**Density of states near the Fermi level, distance to the site's neighbours and change in volume per atom for point defects in crystals that contain hafnium**

Below you will find 9 point defects in crystals that contain hafnium, each with its density of states near the Fermi level, distance to the site's neighbours and change in volume per atom. These numbers were calculated, not measured: the method is r2SCAN, and the program is the unnamed code.

| crystal | crystal structure | defect | DOS within 0.4 eV of the Fermi level (states/eV per atom) | mean distance to neighbours (Å) | change in volume (%) |
|---|---|---|---|---|---|
| HfNi2Si2 | I4/mmm | W-doped, cell of 45 atoms | 0.504 | 2.9304 | −1.030 |
| YZrHf2 | Pmm2 | 12.5% W | 0.955 | 3.2032 | −2.309 |
| Hf3Nb2C5 | R-3m | B-doped, cell of 30 atoms | 0.258 | 2.3115 | 0.617 |
| Hf3Si2 | P4/mbm | 8.33% Nb | 0.585 | 2.7194 | −1.222 |
| HfSn2 | P6_222 | 11.1% Ti | 0.392 | 3.0711 | −0.779 |
| HfN | rock salt | C-doped, cell of 32 atoms | 0.285 | 2.2427 | 0.487 |
| HfTi4N5 | R-3m | 6.67% C | 0.385 | 2.1146 | 0.435 |
| ZrHf5CN5 | Cm | P-doped, cell of 48 atoms | 0.293 | 2.4359 | 1.822 |
| HfTa4C5 | R-3m | 20% N | 0.267 | 2.2841 | −0.484 |

As a general tendency, the density of states near the Fermi level is lower where the change in volume per atom is larger. P-doped ZrHf5CN5 and HfTa4C5 with 20% N go against this. With 1.822 %, P-doped ZrHf5CN5 has the larger change in volume per atom (for HfTa4C5 with 20% N it is −0.484 %), but the density of states near the Fermi level of P-doped ZrHf5CN5, 0.293 states/eV per atom, is higher than that of HfTa4C5 with 20% N, 0.267 states/eV per atom.